**Computed volume per atom and effective hole mass of crystals of space group P3m1**

We calculated the volume per atom and effective hole mass of 11 crystals of space group P3m1 with AM05 in VASP, and the table collects the results. Calculations of this kind do not show whether all of these crystals can be made. Some of them exist only on paper.

```
crystal   volume per atom (Å³)  hole mass (mₑ)
GaBPN                    11.69            0.40
AlGa2N3                  11.05            0.47
SiSnC2                   13.13            0.53
AlBN2                     8.20            0.84
YAlInN3                  11.72            0.68
AlAgS2                   17.92            0.75
La3YO6                   15.36            2.12
ScAl4BN6                 10.34            1.07
HfSiC2                   12.92            0.97
AlGaInP3                 22.00            0.25
RbLiSO                   22.96            2.57
```

The volume per atom ranges from 8.20 Å³ for AlBN2 to 22.96 Å³ for RbLiSO. In this table, the volume per atom and the effective hole mass show no clear relation. The 5 crystals that contain nitrogen have a mean volume per atom of 10.60 Å³, the others one of 17.38 Å³.